**Oxygen interstitials in crystals that contain tin: density of states near the Fermi level and maximum shift of a host atom**

This table holds 9 oxygen interstitials in crystals that contain tin. The density of states near the Fermi level and maximum shift of a host atom shown for each were calculated with PBEsol in the unnamed plane-wave code.

```json
[
  {"crystal": "In5Sn", "crystal structure": "R32", "defect": "O interstitial, +2% biaxial strain in the (0001) plane, cell of 25 atoms", "DOS within 0.4 eV of the Fermi level (states/eV per atom)": 0.478, "max. shift of a host atom (Å)": 0.234},
  {"crystal": "Cu6SnO8", "crystal structure": "Fm-3m", "defect": "O interstitial, cell of 31 atoms", "DOS within 0.4 eV of the Fermi level (states/eV per atom)": 0.541, "max. shift of a host atom (Å)": 0.262},
  {"crystal": "CuSn", "crystal structure": "NiAs type", "defect": "O interstitial, cell of 33 atoms", "DOS within 0.4 eV of the Fermi level (states/eV per atom)": 0.323, "max. shift of a host atom (Å)": 0.378},
  {"crystal": "AuSn4", "crystal structure": "C2/c", "defect": "O interstitial, cell of 31 atoms", "DOS within 0.4 eV of the Fermi level (states/eV per atom)": 0.395, "max. shift of a host atom (Å)": 0.383},
  {"crystal": "CuAg5Sn2", "crystal structure": "Pmm2", "defect": "O interstitial, cell of 33 atoms", "DOS within 0.4 eV of the Fermi level (states/eV per atom)": 0.272, "max. shift of a host atom (Å)": 0.449},
  {"crystal": "GeSn", "crystal structure": "wurtzite", "defect": "O interstitial, cell of 37 atoms", "DOS within 0.4 eV of the Fermi level (states/eV per atom)": 0.077, "max. shift of a host atom (Å)": 0.481},
  {"crystal": "Ge9Sn", "crystal structure": "R3m", "defect": "O interstitial, cell of 31 atoms", "DOS within 0.4 eV of the Fermi level (states/eV per atom)": 0.061, "max. shift of a host atom (Å)": 0.506},
  {"crystal": "Sn2TeS3", "crystal structure": "Ima2", "defect": "O interstitial, cell of 25 atoms", "DOS within 0.4 eV of the Fermi level (states/eV per atom)": 0.157, "max. shift of a host atom (Å)": 0.605},
  {"crystal": "SiGeSn2", "crystal structure": "P3m1", "defect": "O interstitial, cell of 33 atoms", "DOS within 0.4 eV of the Fermi level (states/eV per atom)": 0.131, "max. shift of a host atom (Å)": 0.784}
]
```

Crystals with a higher density of states near the Fermi level mostly have a smaller maximum shift of a host atom. There are exceptions, such as the O interstitial in Sn2TeS3 and the O interstitial in GeSn: the O interstitial in Sn2TeS3 has the higher density of states near the Fermi level (0.157 states/eV per atom against 0.077 states/eV per atom), yet its maximum shift of a host atom is larger (0.605 Å against 0.481 Å). Of all entries, the O interstitial in Cu6SnO8 has the highest density of states near the Fermi level, at 0.541 states/eV per atom, and the O interstitial in Ge9Sn the lowest, at 0.061 states/eV per atom. I split the table into the 3 crystals that contain germanium and the remaining ones. Their mean densities of states near the Fermi level are 0.090 states/eV per atom and 0.361 states/eV per atom.